**Elastic constant C44, elastic constant C11 and lattice parameter a for a set of crystals of the Cu3Au type**

The table below lists the elastic constant C44, elastic constant C11 and lattice parameter a of 16 crystals of the Cu3Au type, calculated with r2SCAN in GPAW 26.7.0.

```
crystal	C44 (GPa)	C11 (GPa)	a (Å)
Mg3P	21.1	69.54	4.22
CaIn3	26.9	70.44	4.67
Mg3Sb	23.2	71.87	4.47
YGa3	42.8	134.36	4.24
TiZn3	85.2	139.07	3.88
AgAu3	35.5	159.89	4.13
YAl3	69.8	170.98	4.24
CuAu3	41.0	181.01	4.03
LuPd3	81.5	205.44	4.06
NbZn3	97.4	214.12	3.90
FePd3	95.9	245.50	3.87
FeNi3	148.2	302.03	3.52
TiNi3	135.0	323.91	3.57
Ni3Ru	146.8	338.92	3.56
NbRu3	178.7	402.13	3.88
Ru3W	236.7	476.02	3.84
```

In most cases, the crystal with the higher elastic constant C44 has the smaller lattice parameter a. Compare NbRu3 and TiNi3: NbRu3 has a higher elastic constant C44, 178.7 GPa against 135.0 GPa, and still its lattice parameter a of 3.88 Å is larger than the 3.57 Å of TiNi3.

The tendency also fails for YAl3 and AgAu3. Although the elastic constant C44 of YAl3 (69.8 GPa) is higher than that of AgAu3 (35.5 GPa), the lattice parameter a of YAl3 (4.24 Å) is larger than that of AgAu3 (4.13 Å). The lattice parameter a ranges from 3.52 Å for FeNi3 to 4.67 Å for CaIn3.